Using SevenNet with SevenNet-0, we calculated the maximum zone-centre phonon frequency without LO shift and shear modulus of 9 crystals that contain molybdenum, and the results are collected in the table. Only the formula is needed for the mean atomic mass, so it is not a result of the calculations.

```
crystal,"max. phonon at Γ, no LO shift (cm⁻¹)",shear modulus (GPa),mean atomic mass (u)
TaCo5IrMo (Amm2),241.1,51.5,95.5
CrNi2Mo (P4/mmm),287.8,76.4,66.3
WMoSi4 (C2/m),342.7,58.1,65.4
Mo2AsP (Pmn2_1),345.4,46.4,74.4
Hf2Ti2MoN5 (R3m),539.4,78.3,61.9
Ta5MoC6 (C2/m),600.3,108.8,89.4
AlMoB3 (Cm),685.4,75.3,31.1
WMo2N3 (P-3m1),709.6,129.5,69.6
W3Mo2C5 (P-6m2),749.8,138.8,80.3
```

Values of shear modulus range from 46.4 GPa for Mo2AsP up to 138.8 GPa for W3Mo2C5. In general, a higher maximum zone-centre phonon frequency without LO shift goes with a higher shear modulus in this table. For Mo2AsP (maximum zone-centre phonon frequency without LO shift 345.4 cm⁻¹, shear modulus 46.4 GPa) and CrNi2Mo (maximum zone-centre phonon frequency without LO shift 287.8 cm⁻¹, shear modulus 76.4 GPa), the tendency fails: the higher maximum zone-centre phonon frequency without LO shift belongs to Mo2AsP, yet its shear modulus is lower. Also against the trend: AlMoB3 has a higher maximum zone-centre phonon frequency without LO shift than Hf2Ti2MoN5 (685.4 cm⁻¹ vs. 539.4 cm⁻¹) but a lower shear modulus (75.3 GPa vs. 78.3 GPa). Mean shear modulus: 108.8 GPa for the 3 crystals that contain tungsten, 72.8 GPa for the others.